Volume per atom and density across crystals that contain titanium, calculated values

For 10 crystals that contain titanium I calculated the volume per atom and density with PBE+D3(BJ) in the unnamed plane-wave code. The results are in the table that follows.

```
crystal,structure,volume per atom (Å³),density (g/cm³)
BaTiO3,P4mm,12.9,6.0
TiSe,NiAs type,16.4,6.4
PbTiO3,cubic perovskite,12.2,8.2
BaTiO3,Amm2,13.0,6.0
TiO2,P4_2/mnm,10.4,4.2
TiB,Cmcm,10.3,4.7
TiO2,C2/m,11.4,3.9
TiSi2,Fddd,13.6,4.2
TiS3,P2_1/m,17.8,3.4
TiS,WC type,14.3,4.7
```

No crystal in the table exceeds PbTiO3 in density (8.2 g/cm³), and none falls below TiS3 (3.4 g/cm³). There is no consistent pattern linking density to volume per atom among these entries. To get density, I divide the mean atomic mass by the volume per atom. Using u and Å³, a factor of 1.6605 gives the value in g/cm³.